Calculated maximum zone-centre phonon frequency without LO shift and electronic permittivity for crystals of space group R-3m

Computed values of the maximum zone-centre phonon frequency without LO shift and electronic permittivity are given for 19 crystals of space group R-3m. We used PBE within VASP.

```
crystal	max. phonon at Γ, no LO shift (cm⁻¹)	electronic relative permittivity
Sr2IN	337	5.54
CsNaCl2	154	2.51
KYO2	459	3.56
KYS2	264	4.78
KNaCl2	178	2.39
LuYSe2F2	416	5.51
Sr2SeO	264	4.88
NaLaO2	469	3.65
Sr2SO	313	4.45
LiHF2	1633	1.90
BaSrO2	389	4.08
NaHF2	1568	1.70
LiCuCl2	258	4.07
YGaN2	568	9.14
LiTaN2	749	8.54
CaCN2	2050	3.35
BaMgS2	257	5.59
KBiS2	244	7.50
MgCN2	2120	3.32
```

Among these crystals, the maximum zone-centre phonon frequency without LO shift is highest for MgCN2 (2120 cm⁻¹). It is lowest for CsNaCl2 (154 cm⁻¹). No systematic dependence of the electronic permittivity on the maximum zone-centre phonon frequency without LO shift appears in these data. For the 5 crystals that contain nitrogen, the maximum zone-centre phonon frequency without LO shift averages 1165 cm⁻¹. For the others, it averages 490 cm⁻¹.